**Calculated density, volume per atom and formation energy of crystals that contain nickel**

For 16 crystals that contain nickel, the density, volume per atom and formation energy were calculated with PBE using the unnamed plane-wave code, and the results are collected in the following table. Of the quantities in the table, the mean atomic mass is the one that follows from the formula rather than from a calculation.

\begin{tabular}{lrrrrr}
\hline
crystal & structure & density (g/cm³) & mean atomic mass (u) & volume per atom (Å³) & formation energy (eV/atom) \\
\hline
Ti2NiIrSi2 & P2\_1/m & 7.979 & 67.1 & 13.972 & -0.9037 \\
Co3NiSiGe & Pm & 8.287 & 56.0 & 11.228 & -0.3102 \\
Ti2CoNiSi2 & P2\_1/m & 5.681 & 44.9 & 13.131 & -0.8277 \\
Ta3Ni4 & R-3 & 13.145 & 111.1 & 14.034 & -0.1954 \\
FeCo7Ni8 & Fmmm & 8.877 & 58.6 & 10.965 & -0.0119 \\
NiCu3Ag2Sn2 & R3m & 9.055 & 87.8 & 16.103 & 0.0909 \\
AlNi & CsCl type & 5.879 & 42.8 & 12.099 & -0.6597 \\
Ni3PdSi4 & Pmc2\_1 & 6.325 & 49.4 & 12.958 & -0.4916 \\
FeNi2B3 & C2/m & 7.111 & 34.3 & 8.005 & -0.2922 \\
CoNiSi4 & Imma & 4.895 & 38.3 & 13.001 & -0.4476 \\
NiRu & P4/mmm & 10.702 & 79.9 & 12.394 & 0.1593 \\
Fe4NiPd3Pt4 & P1 & 13.447 & 115.1 & 14.218 & -0.1307 \\
NiCu & P4/mmm & 8.948 & 61.1 & 11.342 & 0.0517 \\
CoNiO3 & R3c & 6.165 & 33.1 & 8.922 & -0.9095 \\
NiS & R3m & 5.437 & 45.4 & 13.859 & -0.3717 \\
NiIr2RuSi8 & P2/m & 7.106 & 64.1 & 14.973 & -0.4104 \\
\hline
\end{tabular}

The mean atomic mass and the volume per atom broadly rise together. Where the mean atomic mass is higher, the volume per atom is usually larger too. The trend does not hold for every pair. For FeCo7Ni8 the mean atomic mass is 58.6 u, higher than the 38.3 u of CoNiSi4, but the volume per atom of FeCo7Ni8 is 10.965 Å³, which is smaller than the 13.001 Å³ found for CoNiSi4. The same kind of departure appears for NiCu and Ti2CoNiSi2. The mean atomic mass is higher for NiCu than for Ti2CoNiSi2 (61.1 u and 44.9 u), and yet the volume per atom of NiCu is smaller (11.342 Å³, compared with 13.131 Å³). Of the crystals listed, NiCu3Ag2Sn2 has the largest volume per atom (16.103 Å³), while the smallest volume per atom belongs to FeNi2B3 (8.005 Å³).